**Table of density and mean nearest-neighbour distance for crystals of space group Cm**

For 8 crystals of space group Cm, the density and mean nearest-neighbour distance given here were calculated with PBEsol, using VASP.

```json
[
  {"crystal": "MgZn2O3", "density (g/cm³)": 4.7, "mean nearest-neighbour distance (Å)": 1.9698},
  {"crystal": "Ba3Al2SnO8", "density (g/cm³)": 6.2, "mean nearest-neighbour distance (Å)": 2.0380},
  {"crystal": "NaLaZr2O6", "density (g/cm³)": 5.3, "mean nearest-neighbour distance (Å)": 2.1255},
  {"crystal": "ZnCoSe2", "density (g/cm³)": 5.7, "mean nearest-neighbour distance (Å)": 2.3495},
  {"crystal": "SiGe2Sn", "density (g/cm³)": 4.9, "mean nearest-neighbour distance (Å)": 2.4756},
  {"crystal": "AlGa5Sb4As2", "density (g/cm³)": 5.3, "mean nearest-neighbour distance (Å)": 2.5375},
  {"crystal": "Hg2PbTe2Se", "density (g/cm³)": 8.0, "mean nearest-neighbour distance (Å)": 2.7579},
  {"crystal": "Cs4As3Cl3", "density (g/cm³)": 3.6, "mean nearest-neighbour distance (Å)": 3.0241}
]
```

At 3.0241 Å, the mean nearest-neighbour distance of Cs4As3Cl3 is the largest listed here. The smallest value, 1.9698 Å, is that of MgZn2O3. For the crystals listed, the mean nearest-neighbour distance and the density appear to be unrelated in any clear way.